# Crystals of space group C2/m: minimum direct gaps

We calculated the minimum direct gaps of 11 crystals of space group C2/m with LDA, using VASP. The values are collected below. Structures come from an earlier relaxation with PBE+D3(BJ). Mean atomic masses come directly from the formulas, not from the calculations.

| crystal | mean atomic mass (u) | minimum direct gap (eV) |
|---|---|---|
| MgZnCl4 | 38.6 | 4.235 |
| AlAgCl4 | 46.1 | 2.887 |
| NaBiCl4 | 62.3 | 2.600 |
| AlAuCl4 | 61.0 | 1.649 |
| HfSn4S10 | 64.9 | 0.865 |
| HfPt3S8 | 85.0 | 0.842 |
| InAuCl4 | 75.6 | 0.788 |
| Hf3Se2S4 | 91.3 | 0.731 |
| HfSnSe4 | 102.2 | 0.604 |
| Sn3Se4S2 | 81.8 | 0.546 |
| As2Te3 | 106.5 | 0.410 |

The mean atomic mass and the minimum direct gap tend to move in opposite directions: where the mean atomic mass is higher, the minimum direct gap is usually smaller. Hf3Se2S4 and Sn3Se4S2 break the pattern. Hf3Se2S4 has the higher mean atomic mass, 91.3 u to 81.8 u, but its minimum direct gap is larger, 0.731 eV to 0.546 eV. Crystals that contain chlorine (5 of them) average 2.432 eV in minimum direct gap, compared with 0.666 eV for the remaining entries.